Values of surface energy, minimum direct gap and electron affinity across films with (100) faces

For this entry we calculated the surface energy, minimum direct gap and electron affinity of 13 films with (100) faces, using PBE as implemented in GPAW.

```
crystal,crystal structure,film,surface energy (J/m²),minimum direct gap (eV),electron affinity (eV)
GaAlN2(100),Pmn2_1,6.3 Å,2.073,2.2,3.65
ZrO2(100),P4_2/nmc,21.7 Å,0.875,3.6,2.33
Al4N3F3(100),C2,8.2 Å,0.865,2.4,2.54
TiSnPb2O6(100),I4/m,11.4 Å,0.792,2.1,3.89
TiO2(100),rutile,7.0 Å,0.726,2.1,5.69
SiO2(100),Pna2_1,5.1 Å,0.665,5.5,2.86
HfGeO4(100),Cmmm,6.6 Å,0.647,1.5,6.50
ZrSiO4(100),I-4m2,5.6 Å,0.606,3.2,2.70
Na3HF2(100),C2/m,10.0 Å,0.516,3.6,0.96
BaClF(100),P4/nmm,8.9 Å,0.369,5.1,1.29
Hg5Te3Se2(100),C2,15.4 Å,0.225,0.5,4.96
Pb2SeS(100),Pmmn,4.3 Å,0.167,1.8,3.17
ScSnSe2I(100),I-4m2,9.0 Å,0.152,1.4,4.26
```

On the whole, the electron affinity goes down as the minimum direct gap goes up. Expect some exceptions. For SiO2(100) and ZrO2(100) the rule breaks down. The minimum direct gap is 5.5 eV for SiO2(100) and 3.6 eV for ZrO2(100), while the electron affinity is 2.86 eV for SiO2(100) and 2.33 eV for ZrO2(100), so the electron affinity of SiO2(100) is larger. Averaged over the 3 crystals that contain fluorine, the electron affinity is 1.60 eV, compared with 4.00 eV for the remaining ones. The electron affinity ranges from 0.96 eV for Na3HF2(100) up to 6.50 eV for HfGeO4(100).